The table below lists the band gap, mean nearest-neighbour distance and energy above the bulk of 12 single layers that contain iodine. All values were calculated with PBE+D3(BJ) in GPAW.

\begin{tabular}{lrrr}
\hline
crystal & band gap (eV) & mean nearest-neighbour distance (Å) & energy above the bulk (J/m²) \\
\hline
BiI3 & 2.6 & 3.098 & 0.21 \\
AsI3 & 2.2 & 2.871 & 0.21 \\
SbI3 & 2.2 & 3.035 & 0.21 \\
Ga2Te2ICl & 1.7 & 2.477 & 0.25 \\
Be2PI & 1.6 & 2.177 & 0.40 \\
Tl2Pt4Bi3I3 & 1.3 & 2.766 & 0.56 \\
SnPbI6 & 0.8 & 2.944 & 0.22 \\
AlCuI4 & 0.5 & 2.762 & 0.26 \\
NiICl & 0.2 & 2.537 & 0.30 \\
Y2C2IBr & 0.0 & 2.209 & 0.27 \\
TaMoAs2I2 & 0.0 & 2.642 & 0.89 \\
Fe2AsI & 0.0 & 2.503 & 0.65 \\
\hline
\end{tabular}

The 3 crystals that contain arsenic have a mean energy above the bulk of 0.58 J/m². For the others the mean is 0.30 J/m². The energy above the bulk and the band gap tend to run in opposite directions here. Where the energy above the bulk is higher, the band gap is mostly smaller. Be2PI and AlCuI4 show an exception. The energy above the bulk is higher for Be2PI (0.40 J/m², against 0.26 J/m² for AlCuI4), yet the band gap of Be2PI is larger: 1.6 eV against 0.5 eV.